Calculations with r2SCAN in VASP gave the density, band gap and effective electron mass of 7 crystals that contain calcium, which the table reports. Unlike the other columns, the mean atomic mass comes directly from the formula.

| crystal | structure | density (g/cm³) | band gap (eV) | mean atomic mass (u) | electron mass (mₑ) |
|---|---|---|---|---|---|
| SrCaHf2O6 | Imm2 | 7.310 | 4.7 | 58.1 | 0.66 |
| CaHf2PbO6 | Amm2 | 8.597 | 3.8 | 70.0 | 0.77 |
| SrCaPt2O6 | P-6m2 | 7.444 | 1.9 | 61.4 | 0.89 |
| RbCa4AsO3 | P-6m2 | 2.779 | 1.7 | 41.0 | 0.41 |
| CaMgAsBr | Pmm2 | 2.801 | 1.5 | 54.8 | 0.23 |
| Ca8Bi3PO2 | Amm2 | 4.691 | 1.4 | 72.2 | 0.26 |
| Ca3SiS | Imma | 2.103 | 0.9 | 36.1 | 0.69 |

Of all entries, SrCaHf2O6 has the largest band gap (4.7 eV) and Ca3SiS the smallest band gap (0.9 eV). Crystals with a larger band gap tend to have a higher density. Compared with Ca8Bi3PO2, RbCa4AsO3 has a larger band gap (1.7 eV against 1.4 eV) but a density that is lower (2.779 g/cm³ against 4.691 g/cm³). This pair runs against the tendency.